This entry collects the maximum gap near the Fermi level and maximum shift of a host atom of 14 gallium interstitials. All values come from PBEsol calculations run in GPAW.

| crystal | crystal structure | defect | max. gap near the Fermi level (eV) | max. shift of a host atom (Å) |
|---|---|---|---|---|
| GaF3 | R-3c | Ga interstitial, cell of 33 atoms | 3.226 | 0.3 |
| Al2GaAs3 | I-4m2 | Ga interstitial, cell of 31 atoms | 1.204 | 0.2 |
| Ga2SeS2 | Cc | Ga interstitial, cell of 31 atoms | 1.035 | 1.0 |
| Ga2BiSe4 | P4/nnc | Ga interstitial, cell of 29 atoms | 0.963 | 0.0 |
| Ga2Se3 | Cc | Ga interstitial, cell of 31 atoms | 0.807 | 1.0 |
| Ga2TeS2 | I4_1md | Ga interstitial, cell of 31 atoms | 0.751 | 0.7 |
| GaAlP2 | R3m | Ga interstitial, cell of 29 atoms | 0.683 | 0.3 |
| Al2GaInSe6 | Pm | Ga interstitial, cell of 31 atoms | 0.463 | 1.3 |
| Ga2CS | Cm | Ga interstitial, +3.6% biaxial strain in the (10-10) plane, cell of 33 atoms | 0.443 | 0.2 |
| GaAs | wurtzite | Ga interstitial, cell of 37 atoms | 0.415 | 0.1 |
| Zn2GaCuSe4 | I-42m | Ga interstitial, cell of 33 atoms | 0.401 | 0.2 |
| GaCuTe2 | I-42d | Ga interstitial, cell of 33 atoms | 0.320 | 0.2 |
| GaAlAs2 | Cm | Ga interstitial, cell of 25 atoms | 0.312 | 0.2 |
| Ga3In2As5 | Imm2 | Ga interstitial, cell of 31 atoms | 0.257 | 0.3 |

The maximum shift of a host atom and the maximum gap near the Fermi level show no clear relation in this table.